**Survey of density of states near the Fermi level and distance to the site's neighbours across point defects in crystals that contain silicon**

This table gives the density of states near the Fermi level and distance to the site's neighbours of 6 point defects in crystals that contain silicon. The values are results of calculations with PBE in VASP.

```
crystal     crystal structure                      defect  DOS within 0.4 eV of the Fermi level (states/eV per atom)  mean distance to neighbours (Å)
CaCu2Si2               I4/mmm                      25% Ge                                                       0.32                           2.4807
Ti2V2Si7Ge                 C2                    7.14% Cu                                                       0.42                           2.6157
Si3C                     P3m1                       25% P                                                       0.17                           2.3878
NiSi2                fluorite                      25% Bi                                                       0.46                           2.6935
Si4C                     C2/m                     6.25% P                                                       0.26                           1.8465
Si5C                     C2/m  As-doped, cell of 24 atoms                                                       0.14                           2.3897
```

The density of states near the Fermi level and the distance to the site's neighbours tend to rise together. Where the density of states near the Fermi level is higher, the distance to the site's neighbours is mostly larger too. Not every pair follows this. Si4C with 6.25% P has a density of states near the Fermi level of 0.26 states/eV per atom, and As-doped Si5C one of 0.14 states/eV per atom. The distance to the site's neighbours of Si4C with 6.25% P is smaller, however, at 1.8465 Å compared with 2.3897 Å.